**Crystals that contain lithium: calculated density and Debye temperature**

We calculated the density and Debye temperature of 18 crystals that contain lithium with PBEsol, using Quantum ESPRESSO, and collect the results in the table below.

```
crystal          structure  density (g/cm³)  elastic Debye temperature (K)
KLiTe               P4/nmm             3.33                          210.4
NaLi2F3               Immm             2.69                          562.0
LiBr           zinc blende             2.95                          167.0
Li3As                Fm-3m             2.83                          474.4
LiAg2Si            Heusler             7.08                          319.1
LiLa                P4/mmm             4.34                          181.1
Li2Se         antifluorite             2.93                          384.3
Na3Li3Br2Cl4          C2/m             2.64                          298.8
Li2CuPb              F-43m             7.37                          257.6
BaSrLi2P2             Imm2             3.59                          353.5
LiPN2                I-42d             2.94                          903.4
NaLiS         half-Heusler             1.77                          341.7
SrLi             CsCl type             2.14                          186.9
NaLi2LaSb2           P-3m1             4.88                          297.6
LiRuN               P6_3mc             5.46                          364.8
RbLiS               P4/nmm             3.02                          274.4
LiIn2Rh            Heusler             8.53                          292.6
Li2PdO2               Immm             4.92                          470.1
```

No systematic correlation between the Debye temperature and the density is apparent in these data. Values of the density span the interval between 1.77 g/cm³, found for NaLiS, and 8.53 g/cm³, found for LiIn2Rh. The Debye temperature of NaLi2LaSb2 (297.6 K) is close to that of LiIn2Rh (292.6 K), while the density of NaLi2LaSb2 (4.88 g/cm³) departs clearly from that of LiIn2Rh (8.53 g/cm³).